Bulk moduli across crystals of two elements

This section reports the bulk moduli of 9 crystals of two elements. The values were computed at the revPBE level using the unnamed plane-wave code. The mean atomic mass is not a calculated result. It follows directly from the chemical formula.

| crystal | mean atomic mass (u) | bulk modulus (GPa) |
|---|---|---|
| VN (rock salt) | 32.47 | 301 |
| TiB2 (AlB2 type) | 23.16 | 242 |
| HfB2 (AlB2 type) | 66.70 | 240 |
| NiAs (NiAs type) | 66.81 | 126 |
| ZrSi2 (Cmcm) | 49.13 | 119 |
| AuAl2 (fluorite) | 83.64 | 100 |
| Al2Cu (I4/mcm) | 39.17 | 96 |
| LaSe (rock salt) | 108.94 | 64 |
| PbF2 (fluorite) | 81.73 | 59 |

- The bulk modulus ranges from 59 GPa for PbF2 to 301 GPa for VN.
- Where the mean atomic mass is higher, the bulk modulus is mostly lower.
- NiAs and Al2Cu run against this tendency. NiAs has the higher mean atomic mass (66.81 u against 39.17 u), yet its bulk modulus is higher (126 GPa against 96 GPa).
- The mean atomic mass hardly separates HfB2 (66.70 u) from NiAs (66.81 u). The bulk modulus does, with 240 GPa against 126 GPa.